Elastic constant C44 and lattice parameter c for a set of crystals of space group P6mm that contain germanium

Here are calculated values for 7 crystals of space group P6mm that contain germanium, covering elastic constant C44 and lattice parameter c, obtained with PET-OMat-S using UPET.

```json
[
  {"crystal": "VCo6Si3Ge3", "C44 (GPa)": 98, "c (Å)": 7.58},
  {"crystal": "TiCo6Si3Ge3", "C44 (GPa)": 96, "c (Å)": 7.61},
  {"crystal": "HfCo6SiGe5", "C44 (GPa)": 77, "c (Å)": 7.77},
  {"crystal": "ZrCo6SiGe5", "C44 (GPa)": 78, "c (Å)": 7.77},
  {"crystal": "YV3Mn3Ge6", "C44 (GPa)": 93, "c (Å)": 8.30},
  {"crystal": "YHf3Mn3Ge6", "C44 (GPa)": 67, "c (Å)": 8.41},
  {"crystal": "YTa3Mn3Ge6", "C44 (GPa)": 77, "c (Å)": 8.43}
]
```

The lattice parameter c and the elastic constant C44 broadly run against each other here: where the first is larger, the second is usually lower. This does not hold for YV3Mn3Ge6 and HfCo6SiGe5: the lattice parameter c of YV3Mn3Ge6 is larger (8.30 Å compared with 7.77 Å), but its elastic constant C44 is higher, 93 GPa against 77 GPa. The lattice parameter c spans from 7.58 Å for VCo6Si3Ge3 up to 8.43 Å for YTa3Mn3Ge6.